### Volumes per atom of crystals of space group Pm-3n

The table lists the volumes per atom of 10 crystals of space group Pm-3n, calculated with PET-OMAD-S in UPET. Unlike the other columns, the mean atomic mass follows directly from the formula.

```
crystal  volume per atom (Å³)  mean atomic mass (u)
V3Co                   12.070                  52.9
Cr3Os                  12.091                  86.6
MgO                    14.597                  20.2
Mo3Ge                  14.755                  90.1
Ti3Ir                  15.207                  84.0
PtMo3                  15.210                 120.7
TaW3                   16.444                 183.1
Nb3Os                  16.754                 117.2
Ta3Pt                  16.875                 184.5
Ta3Sb                  17.979                 166.2
```

In most pairs of crystals, the one with the larger volume per atom also has the higher mean atomic mass. Compare MgO with V3Co: MgO has the larger volume per atom (14.597 Å³ versus 12.070 Å³) but the lower mean atomic mass (20.2 u versus 52.9 u). Of all entries, Ta3Sb reaches the largest volume per atom (17.979 Å³), while V3Co stays at the smallest (12.070 Å³). Nb3Os and Ta3Pt match closely in volume per atom, 16.754 Å³ against 16.875 Å³, but not in mean atomic mass, 117.2 u against 184.5 u.